Crystals of space group P-6m2: volume per atom and formation energy

None of the values below were measured. The volume per atom and formation energy of these 13 crystals of space group P-6m2 were calculated with r2SCAN in VASP 6.6.1.

| crystal | volume per atom (Å³) | formation energy (eV/atom) |
|---|---|---|
| TaNbN2 | 10.84 | −1.37 |
| Sc2InP3 | 19.95 | −0.99 |
| ZnCd2O3 | 14.30 | −1.25 |
| Ni4SiGe | 11.10 | −0.36 |
| Mg5ZnO6 | 11.01 | −2.75 |
| HfIn2CdO6 | 13.85 | −2.05 |
| LuSc2AlO6 | 12.05 | −3.57 |
| RhRu7 | 13.57 | 0.00 |
| Ag2GePbO4 | 15.91 | −0.69 |
| Ba2CuAuAs2 | 26.47 | −0.99 |
| NbCo6Mo | 11.40 | 0.05 |
| Zr2WMoN4 | 12.80 | −0.99 |
| Sc2AlBiO6 | 12.95 | −2.79 |

In this table, volume per atom and formation energy show no clear relation to each other.

A word of caution: calculations like these do not show that each crystal can be made, and some have never existed outside of paper.